Computed volume per atom and minimum direct gap of crystals that contain oxygen

Calculations with PBEsol in Quantum ESPRESSO give the volume per atom and minimum direct gap of 13 crystals that contain oxygen. The table collects the results.

| crystal | structure | volume per atom (Å³) | minimum direct gap (eV) |
|---|---|---|---|
| Li3PO4 | I4/mmm | 7.561 | 3.5 |
| ZrSi3O8 | Pmmm | 9.200 | 1.2 |
| MgGeO3 | Pnma | 9.236 | 3.1 |
| Li5AlO4 | Pmmn | 9.262 | 5.0 |
| BPO4 | P3_121 | 9.681 | 7.2 |
| Nb2B2SO7 | Cm | 10.021 | 1.2 |
| Li2ZrWO6 | R3 | 10.683 | 3.3 |
| ZrHfO4 | P2_12_12 | 12.118 | 4.4 |
| LiCuO | Cmcm | 12.348 | 1.2 |
| SiGeN2O | P2_1 | 12.904 | 3.8 |
| MgHfO3 | cubic perovskite | 13.117 | 1.2 |
| BaHf2SnO6 | Pmm2 | 14.282 | 3.2 |
| HfTiO4 | Pmn2_1 | 18.628 | 3.6 |

The table gives no sign of a clear link between the minimum direct gap and the volume per atom. The volume per atom reaches its maximum for HfTiO4 and its minimum for Li3PO4. The two values are 18.628 Å³ and 7.561 Å³.